## Crystals that contain oxygen: elastic constant C33, effective electron mass and density

For 11 crystals that contain oxygen, the table gives elastic constant C33, effective electron mass and density. Everything in it was computed with PBEsol in Quantum ESPRESSO 7.5.

| crystal | structure | C33 (GPa) | electron mass (mₑ) | density (g/cm³) |
|---|---|---|---|---|
| LiCoSeO | R3m | 50 | 2.0 | 5.4 |
| Ba2CuIO2 | R-3m | 66 | 0.8 | 5.1 |
| Li2TaNbO6 | R-3 | 284 | 0.6 | 6.0 |
| BaLaAlO4 | I4mm | 232 | 0.6 | 6.5 |
| BeO | P4_2/mnm | 462 | 0.6 | 2.9 |
| CaSeO4 | I4_1/a | 117 | 0.5 | 4.2 |
| ZrZnO3 | R3c | 228 | 0.5 | 5.9 |
| ZrGeO4 | R-3m | 205 | 0.5 | 6.3 |
| GeO2 | P3_121 | 103 | 0.4 | 4.2 |
| HfSnO3 | R3m | 159 | 0.4 | 8.1 |
| LiBiO3 | R-3 | 81 | 0.4 | 7.0 |

The elastic constant C33 ranges from 50 GPa for LiCoSeO up to 462 GPa for BeO. There's no clear trend linking the elastic constant C33 to the density among these crystals.